## Table of formation energy and transverse speed of sound for crystals of four elements

The table below lists the formation energy and transverse speed of sound of 11 crystals of four elements, as I calculated them with PET-OMat-S in UPET. The column with the mean atomic mass is taken from the formula, not from the calculations.

```
crystal      structure  formation energy (eV/atom)  transverse speed of sound (km/s)  mean atomic mass (u)
FeCoNiPd          Pmmm                       −0.03                               3.0                    70
CoNi12PdPt2       Fmm2                       −0.01                               2.5                    79
CdPb4Te4Se         R3m                       −0.41                               1.1                   153
Co4Ni2Cu5Pt       Pmm2                        0.07                               2.5                    72
YSc3In4N8         P3m1                       −0.82                               2.8                    50
SiGeSn2N4       Pmc2_1                       −0.22                               3.5                    49
Ni3Pd2RuSi3       Amm2                       −0.57                               2.9                    64
Mg3Cd2TeS4         R3m                       −1.01                               2.2                    55
GdYPt2Sn2          R3m                       −1.01                               1.3                   146
Ti2CrSiC4         P3m1                        0.00                               4.1                    28
HfTa6NbSi8        Amm2                       −0.30                               2.4                    99
```

The transverse speed of sound of Ti2CrSiC4, 4.1 km/s, is the highest in the table, and that of CdPb4Te4Se, 1.1 km/s, is the lowest. Where the transverse speed of sound is higher, the mean atomic mass tends to be lower. The tendency does not hold for CoNi12PdPt2 and Mg3Cd2TeS4. The transverse speed of sound of CoNi12PdPt2 is higher (2.5 km/s against 2.2 km/s), but its mean atomic mass (79 u) is higher than that of Mg3Cd2TeS4 (55 u). FeCoNiPd and YSc3In4N8 also go against the tendency: FeCoNiPd has the higher transverse speed of sound (3.0 km/s against 2.8 km/s), yet its mean atomic mass is higher than that of YSc3In4N8 (70 u against 50 u). Averaged over the 4 crystals that contain silicon, the transverse speed of sound is 3.2 km/s. For the rest it is 2.2 km/s.